The table below lists the elastic constant C44 and longitudinal speed of sound of 13 crystals of space group R-3m. All values were calculated with PBEsol in the unnamed code.

| crystal | C44 (GPa) | longitudinal speed of sound (km/s) |
|---|---|---|
| Zr3Ge3N8 | 62.93 | 7.11 |
| TaNiSi4 | 101.09 | 6.24 |
| NaCrS2 | 33.77 | 5.94 |
| Sr3P2O8 | 45.02 | 5.86 |
| AlPd | 59.08 | 5.55 |
| ZrTaGe2 | 111.31 | 4.87 |
| HfZn3Ga3 | 36.49 | 4.44 |
| Cu3AgO2 | 6.53 | 3.91 |
| MgIn | 27.53 | 3.77 |
| K4PdPt | 8.14 | 2.60 |
| Cs4ZrGeCl12 | 5.38 | 2.36 |
| Rb4PdPt | 7.34 | 2.18 |
| Cs4PdPt | 6.97 | 1.91 |

For Zr3Ge3N8, the longitudinal speed of sound is highest in the table, at 7.11 km/s. For Cs4PdPt, it is lowest, at 1.91 km/s. When the crystals are compared in pairs, the one with the higher longitudinal speed of sound usually also has the higher elastic constant C44. Not all crystals follow the trend, as NaCrS2 and ZrTaGe2 show. The longitudinal speed of sound is higher for NaCrS2 (5.94 km/s versus 4.87 km/s), but the elastic constant C44 of NaCrS2, 33.77 GPa, is lower than that of ZrTaGe2, 111.31 GPa.